Minimum optical phonon frequency and volume per atom of crystals that contain lutetium

The table below lists the minimum optical phonon frequency and volume per atom of 14 crystals that contain lutetium. All values were calculated with PBEsol using the unnamed code.

| crystal | min. optical phonon at Γ (cm⁻¹) | volume per atom (Å³) |
|---|---|---|
| Lu2TaN3O (Immm) | -352 | 13.0 |
| LaLu2YO6 (P4/mmm) | -257 | 14.5 |
| LaLuIn2O6 (R32) | -166 | 13.4 |
| LuSc2AlO6 (P-6m2) | -150 | 11.8 |
| LuTaS2 (P-6m2) | -41 | 20.2 |
| Lu4Bi3P (Pm-3m) | 20 | 26.7 |
| Lu3Sb2S (P-3m1) | 73 | 24.1 |
| Lu4As3P (Pm-3m) | 76 | 21.5 |
| LuAl2GaO6 (Cm) | 88 | 10.8 |
| Lu2FeCoC2 (Pmmm) | 100 | 13.8 |
| LuYO3 (R3c) | 125 | 13.8 |
| LuCo3B2 (P6/mmm) | 136 | 10.3 |
| LuAl3 (Cu3Au type) | 189 | 17.8 |
| LuC2 (I4/mmm) | 333 | 12.3 |

Of all the crystals listed, LuC2 has the highest minimum optical phonon frequency, at 333 cm⁻¹. The lowest minimum optical phonon frequency belongs to Lu2TaN3O, at -352 cm⁻¹. In this table the volume per atom and the minimum optical phonon frequency show no clear relation to each other. The mean minimum optical phonon frequency is -119 cm⁻¹ for the 6 crystals that contain oxygen, and 111 cm⁻¹ for those that do not.

A negative entry in this phonon table should be read as an imaginary frequency. Where such a frequency appears, the structure is not stable in the form shown.